# Crystals that contain zinc: Young's modulus and Debye temperature

We begin with a table of 12 crystals that contain zinc and their Young's modulus and Debye temperature. The values come from calculations with MACE-MPA-0+D3(BJ), carried out in MACE 0.3.16. The mean atomic mass follows from the formula alone, so it is not among the calculated results. The calculations describe each crystal as if it existed, but they do not show that it can be made, and some of these crystals exist only on paper.

| crystal | structure | Young's modulus (GPa) | elastic Debye temperature (K) | mean atomic mass (u) |
|---|---|---|---|---|
| Zn2BrN | Pnma | 54.7 | 253.56 | 56.2 |
| ZnCdPbO4 | Pmma | 102.2 | 308.36 | 64.1 |
| Zn2Ag4Si2S5O3 | P1 | 42.8 | 230.62 | 51.7 |
| Zn5Hg3O8 | Pm | 65.2 | 241.28 | 66.0 |
| Mg2ZnTe2S | P3m1 | 31.0 | 187.13 | 66.9 |
| ZnO | zinc blende | 108.7 | 390.18 | 40.7 |
| MgZn2GaInO6 | Pm | 117.2 | 411.27 | 39.6 |
| ZnCS3 | R-3c | 61.9 | 338.09 | 34.7 |
| CsZnCl3 | cubic perovskite | 52.1 | 253.86 | 60.9 |
| SrZn2O3 | Immm | 156.4 | 458.47 | 44.4 |
| ScZn2Al2InO8 | C2/m | 199.5 | 579.87 | 33.7 |
| Zn2Ga2CdO6 | R3m | 91.9 | 344.18 | 43.5 |

The Young's modulus of ScZn2Al2InO8, 199.5 GPa, is the highest in the table, while that of Mg2ZnTe2S, 31.0 GPa, is the lowest. There is a tendency in the table for the Debye temperature to be higher where the Young's modulus is higher. We should not read too much into this tendency. For Zn5Hg3O8 the Young's modulus is 65.2 GPa and for CsZnCl3 it is 52.1 GPa, so Zn5Hg3O8 has the higher Young's modulus. Its Debye temperature, however, is lower, at 241.28 K against 253.86 K. If we take the 8 crystals that contain oxygen, their mean Young's modulus is 110.5 GPa. For the remaining crystals it is 49.9 GPa.